## Calculated formation energy, maximum zone-centre phonon frequency without LO shift, minimum optical phonon frequency and mean nearest-neighbour distance of crystals of space group I-4 that contain selenium

For 11 crystals of space group I-4 that contain selenium, the formation energy, maximum zone-centre phonon frequency without LO shift, minimum optical phonon frequency and mean nearest-neighbour distance come from calculations with PET-MAD-S 1.6 in UPET. The table collects them.

| crystal | formation energy (eV/atom) | max. phonon at Γ, no LO shift (cm⁻¹) | min. optical phonon at Γ (cm⁻¹) | mean nearest-neighbour distance (Å) |
|---|---|---|---|---|
| La4MgHgSe8 | -1.84 | 203 | -82.9 | 2.84 |
| K2HgSiSe4 | -0.91 | 406 | 23.4 | 2.61 |
| CdGePbSe4 | -0.47 | 278 | 31.6 | 2.50 |
| Li2GePbSe4 | -0.77 | 328 | 36.3 | 2.51 |
| Cu2HgSiSe4 | -0.33 | 364 | 37.3 | 2.39 |
| Cd5Te4Se | -0.61 | 165 | 39.5 | 2.76 |
| K2ZnSiSe4 | -1.05 | 411 | 47.4 | 2.56 |
| CdCu2SiSe4 | -0.46 | 371 | 47.8 | 2.38 |
| LiAl2AgSe4 | -1.01 | 365 | 50.8 | 2.45 |
| LiZnPSe4 | -0.63 | 424 | 57.6 | 2.30 |
| Li2CdSiSe4 | -0.97 | 404 | 60.3 | 2.40 |

Crystals with a higher minimum optical phonon frequency mostly have a smaller mean nearest-neighbour distance. Cd5Te4Se and CdGePbSe4 go against this. Cd5Te4Se has a higher minimum optical phonon frequency (39.5 cm⁻¹ against 31.6 cm⁻¹), yet its mean nearest-neighbour distance is larger (2.76 Å against 2.50 Å). The mean nearest-neighbour distance is largest for La4MgHgSe8 (2.84 Å) and smallest for LiZnPSe4 (2.30 Å). The phonon table lists imaginary frequencies as negative numbers. Such a frequency shows that the structure is not stable in this form.